Calculated minimum direct gap, electron affinity and ionisation energy of films with (001) faces

We calculate the minimum direct gap, electron affinity and ionisation energy of 19 films with (001) faces with HSE06, using VASP 6.6.1, and collect the values in the table below. The crystal structures come from an earlier relaxation with PBE.

| crystal | crystal structure | film | minimum direct gap (eV) | electron affinity (eV) | ionisation energy (eV) |
|---|---|---|---|---|---|
| ZrTiO4(001) | P2_1 | 10.3 Å | 3.9 | 1.37 | 5.3 |
| Ba2TiO4(001) | I4/mmm | 6.7 Å | 3.2 | 1.01 | 4.2 |
| SnSe(001) | rock salt | 6.0 Å | 1.1 | 3.30 | 4.4 |
| PbS(001) | rock salt | 12.0 Å | 1.9 | 2.95 | 4.9 |
| NaLuO2(001) | I4_1/amd | 7.5 Å | 4.1 | 1.35 | 5.4 |
| MgO(001) | rock salt | 8.5 Å | 4.9 | 1.47 | 6.4 |
| CsGaS2(001) | C2/c | 11.1 Å | 3.7 | 2.25 | 5.9 |
| TlI(001) | rock salt | 10.7 Å | 3.2 | 2.70 | 5.9 |
| Ge(001) | P4_32_12 | 3.6 Å, H-capped | 3.6 | 2.67 | 6.3 |
| RbBH4(001) | F-43m | 10.4 Å | 6.7 | 0.79 | 7.5 |
| Si3Ge(001) | Cmcm | 7.8 Å, H-capped | 1.9 | 3.21 | 5.1 |
| LiCl(001) | rock salt | 12.9 Å | 7.1 | 1.01 | 8.1 |
| AlPO4(001) | P2_1 | 13.5 Å | 6.3 | 2.87 | 9.1 |
| TiO2(001) | rutile | 7.4 Å | 3.1 | 3.60 | 6.7 |
| Mg2ZnO3(001) | – | 9 Å, Mg at the surface | 2.8 | 2.70 | 5.5 |
| CdSbS2Cl(001) | Pnma | 6.4 Å | 2.0 | 4.22 | 6.3 |
| SnO2(001) | rutile | 9.7 Å | 2.0 | 5.78 | 7.8 |
| ScN(001) | rock salt | 13.6 Å | 1.0 | 3.08 | 4.1 |
| HfO2(001) | I4_1/amd | 13.2 Å | 5.2 | 1.89 | 6.9 |

On the whole, the electron affinity falls as the minimum direct gap rises, with some exceptions. An exception is AlPO4(001): its minimum direct gap of 6.3 eV is larger than that of Ba2TiO4(001) (3.2 eV), while its electron affinity of 2.87 eV is larger than that of Ba2TiO4(001) (1.01 eV). The minimum direct gap ranges from 1.0 eV for ScN(001) to 7.1 eV for LiCl(001).